Change in volume per atom and maximum atomic spin moment of point defects in crystals that contain chromium from calculation

Calculations with r2SCAN+rVV10 in the unnamed code supply the change in volume per atom and maximum atomic spin moment of the 10 point defects in crystals that contain chromium gathered in the following table.

```json
[
  {"crystal": "CrF2", "crystal structure": "P2_1/c", "defect": "Mn-doped, −1.2% biaxial strain in the (100) plane, cell of 36 atoms", "change in volume (%)": -0.6, "max. spin moment of an atom (μB)": 4.2},
  {"crystal": "CrCuS2", "crystal structure": "R3m", "defect": "Mn-doped, cell of 28 atoms", "change in volume (%)": 0.5, "max. spin moment of an atom (μB)": 3.9},
  {"crystal": "Rb3Cr2Cl9", "crystal structure": "P6_3/mmc", "defect": "Re-doped, cell of 28 atoms", "change in volume (%)": 0.2, "max. spin moment of an atom (μB)": 2.6},
  {"crystal": "CrCl3", "crystal structure": "R-3", "defect": "Mn-doped, cell of 32 atoms", "change in volume (%)": 0.4, "max. spin moment of an atom (μB)": 3.7},
  {"crystal": "CrRh3", "crystal structure": "Cu3Au type", "defect": "Mo-doped, cell of 32 atoms", "change in volume (%)": 0.5, "max. spin moment of an atom (μB)": 2.8},
  {"crystal": "MgMnCr4Se8", "crystal structure": "F-43m", "defect": "Co-doped, cell of 28 atoms", "change in volume (%)": -0.5, "max. spin moment of an atom (μB)": 4.3},
  {"crystal": "CrIn2TeO8", "crystal structure": "Cmmm", "defect": "N-doped, cell of 24 atoms", "change in volume (%)": 0.4, "max. spin moment of an atom (μB)": 1.8},
  {"crystal": "CrO3", "crystal structure": "Ama2", "defect": "Cl-doped, cell of 32 atoms", "change in volume (%)": 4.0, "max. spin moment of an atom (μB)": 0.3},
  {"crystal": "CrIr3", "crystal structure": "Cu3Au type", "defect": "Mo-doped, cell of 32 atoms", "change in volume (%)": 0.7, "max. spin moment of an atom (μB)": 2.4},
  {"crystal": "MgCrF6", "crystal structure": "R-3", "defect": "In-doped, cell of 32 atoms", "change in volume (%)": 3.4, "max. spin moment of an atom (μB)": 1.5}
]
```

- At the top of the range in change in volume per atom stands Cl-doped CrO3 with 4.0 %, while Mn-doped CrF2, with −0.6 %, sits at the bottom.
- Where the maximum atomic spin moment is larger, the change in volume per atom is usually smaller.
- For Mn-doped CrCuS2, the maximum atomic spin moment of 3.9 μB exceeds the 2.6 μB of Re-doped Rb3Cr2Cl9, yet its change in volume per atom is larger, 0.5 % against 0.2 %, contrary to the trend.
- In the comparison of Mo-doped CrRh3 with N-doped CrIn2TeO8, the tendency is also broken. Here Mo-doped CrRh3 shows the larger maximum atomic spin moment, 2.8 μB as opposed to 1.8 μB, but a change in volume per atom of 0.5 % that is larger than the 0.4 % of N-doped CrIn2TeO8.